Using Quantum ESPRESSO 7.5 with rev-vdW-DF2, we calculated the band gaps of 8 crystals of space group C2/m. The table summarizes the values. The calculations were performed on crystal structures previously relaxed with PBE. No calculation was needed for the mean atomic mass, since it follows from the formula.

\begin{tabular}{lrr}
\hline
crystal & band gap (eV) & mean atomic mass (u) \\
\hline
LiPS3 & 1.71 & 26.8 \\
NaPS3 & 1.86 & 30.0 \\
TiO & 0.00 & 31.9 \\
KPS3 & 1.78 & 33.3 \\
AgPS3 & 1.23 & 47.0 \\
SnO & 0.00 & 67.4 \\
ZrTa2Nb3N6 & 0.00 & 68.0 \\
InAg & 0.00 & 111.3 \\
\hline
\end{tabular}

Moving one element down its group does not change the band gap in one direction here: LiPS3 1.71 eV, NaPS3 1.86 eV, KPS3 1.78 eV. In most cases, a higher mean atomic mass goes together with a smaller band gap. Comparing AgPS3 with TiO shows an exception. The mean atomic mass of AgPS3 is higher (47.0 u against 31.9 u), while its band gap is larger (1.23 eV against 0.00 eV). The 4 crystals that contain sulfur have a mean band gap of 1.65 eV. For the others, the mean is 0.00 eV.